# Computed mean nearest-neighbour distance and energy above the bulk across single layers that contain sulfur

Below are 10 single layers that contain sulfur with their mean nearest-neighbour distance and energy above the bulk. Each value was computed in Quantum ESPRESSO 7.5 at the PBE+D3(BJ) level.

```
crystal,mean nearest-neighbour distance (Å),energy above the bulk (J/m²)
BiSbS3,2.67,0.358
SiSeS,2.37,0.374
Bi2TeSeS,2.94,0.438
GaInS2,2.44,0.299
Sb2Te2S,2.90,0.502
Ga2SeS,2.41,0.306
GaS,2.35,0.291
GeSeS,2.48,0.372
GeS2,2.25,0.312
InSbTe2S,2.85,0.400
```

A higher energy above the bulk usually goes with a larger mean nearest-neighbour distance in this table. Not all pairs follow the trend. SiSeS has a higher energy above the bulk than BiSbS3 (0.374 J/m² vs. 0.358 J/m²). Its mean nearest-neighbour distance is smaller, though: 2.37 Å vs. 2.67 Å.

GeS2 and GaInS2 are another exception. GeS2 has the higher energy above the bulk, 0.312 J/m² against 0.299 J/m². Yet its mean nearest-neighbour distance is smaller, 2.25 Å against 2.44 Å. Of all entries, Bi2TeSeS shows the largest mean nearest-neighbour distance, 2.94 Å. At the other end is GeS2, with 2.25 Å.